## Computed volume per atom and density for elemental crystals

The table below lists the calculated volume per atom and density of 9 elemental crystals. All values were obtained with PBEsol+D3(BJ) in VASP 6.6.1.

```
crystal  structure  volume per atom (Å³)  density (g/cm³)
Br            Cmce                  27.7             4.78
As            Cmce                  20.1             6.18
I             Fmmm                  34.1             6.19
As            R-3m                  19.9             6.24
Ge        I4_1/amd                  17.7             6.82
Ga          I4/mmm                  16.8             6.90
Zr             bcc                  20.7             7.32
Cu          I4/mmm                  10.9             9.68
Ag        P6_3/mmc                  15.9            11.27
```

Among these crystals, Ag has the highest density at 11.27 g/cm³, while Br has the lowest at 4.78 g/cm³. In general, the density is lower where the volume per atom is larger, although the trend is not strict.

Compare Zr with As (R-3m). The volume per atom is larger for Zr (20.7 Å³ against 19.9 Å³), but the density of Zr is higher (7.32 g/cm³ against 6.24 g/cm³). That Zr is denser than As (R-3m) despite its larger volume per atom is explained by the mass of its atoms, which average 91 u against 75 u.